The table below lists maximum gap near the Fermi level, distance to the site's neighbours and change in volume per atom for 12 point defects in crystals that contain nitrogen, calculated with PBEsol in VASP 6.6.1.

| crystal | crystal structure | defect | max. gap near the Fermi level (eV) | mean distance to neighbours (Å) | change in volume (%) |
|---|---|---|---|---|---|
| Y2Sc5InN8 | C222 | 10% Ti | 0.35 | 2.185 | -1.3 |
| Sc4InN5 | R-3m | 20% O | 0.70 | 2.271 | -0.6 |
| Sc5In2N7 | Immm | Sn-doped, cell of 28 atoms | 0.93 | 2.231 | -0.4 |
| YScGa4N6 | Cm | 8.33% Zn | 2.46 | 2.001 | 0.2 |
| InAlN2 | Cm | 6.25% O | 0.89 | 2.093 | 0.6 |
| AlGa7N8 | Cm | 6.25% C | 1.77 | 1.959 | 0.7 |
| ScAl2N3 | Cm | 5.56% C | 2.46 | 2.031 | 0.8 |
| Mg2SiGeN4 | P2_1 | O-doped, cell of 32 atoms | 2.86 | 2.004 | 1.2 |
| ScGaN2 | P-4m2 | 25% O | 1.76 | 2.109 | 1.5 |
| ScAl3N4 | P3m1 | Cd-doped, cell of 32 atoms | 2.34 | 2.182 | 2.8 |
| Mg2SiSnN4 | I-4 | 25% In, +3% biaxial strain in the (001) plane | 1.32 | 2.257 | 4.2 |
| Ge3N4 | I-43d | 16.7% In | 1.21 | 2.042 | 7.3 |

Maximum gap near the Fermi level ranges from 0.35 eV for Y2Sc5InN8 with 10% Ti to 2.86 eV for O-doped Mg2SiGeN4. In most cases, the crystal with the larger distance to the site's neighbours has the smaller maximum gap near the Fermi level.

The tendency breaks for Cd-doped ScAl3N4 and Ge3N4 with 16.7% In. Although the distance to the site's neighbours of Cd-doped ScAl3N4 (2.182 Å) is larger than that of Ge3N4 with 16.7% In (2.042 Å), the maximum gap near the Fermi level of Cd-doped ScAl3N4 (2.34 eV) is larger than that of Ge3N4 with 16.7% In (1.21 eV). Mg2SiSnN4 with 25% In and InAlN2 with 6.25% O are another exception: Mg2SiSnN4 with 25% In has the larger distance to the site's neighbours (2.257 Å against 2.093 Å), yet its maximum gap near the Fermi level is larger (1.32 eV against 0.89 eV). Mean maximum gap near the Fermi level: 0.72 eV for the 4 crystals that contain indium, 2.02 eV for the remaining ones. The distance to the site's neighbours of ScAl2N3 with 5.56% C (2.031 Å) is close to that of Ge3N4 with 16.7% In (2.042 Å). Their maximum gap near the Fermi level values, 2.46 eV and 1.21 eV, are not.